Table of lattice parameter a, linear thermal expansion coefficient at 300 K and shear modulus for crystals of space group Pm-3m that contain nitrogen

The following data cover 11 crystals of space group Pm-3m that contain nitrogen. Their lattice parameter a, linear thermal expansion coefficient at 300 K and shear modulus were calculated with PET-OMAD-S, using UPET.

```
crystal	a (Å)	linear thermal expansion at 300 K (×10⁻⁶/K)	shear modulus (GPa)
InNi3N	3.82	11	69
Ti3InN	4.15	9	46
Ti4CN3	4.22	6	182
ZrTi3N4	4.31	7	148
YTi3N4	4.39	8	166
ScHf3N4	4.48	6	168
Hf4CN3	4.52	6	170
ScZr3N4	4.53	6	155
Zr3HfN4	4.54	7	141
Zr4PN3	4.76	9	104
La3InN	5.10	8	31
```

No clear pattern links the lattice parameter a to the linear thermal expansion coefficient at 300 K in these data. At 5.10 Å, the lattice parameter a of La3InN is the largest in the table. The lattice parameter a of InNi3N, at 3.82 Å, is the smallest.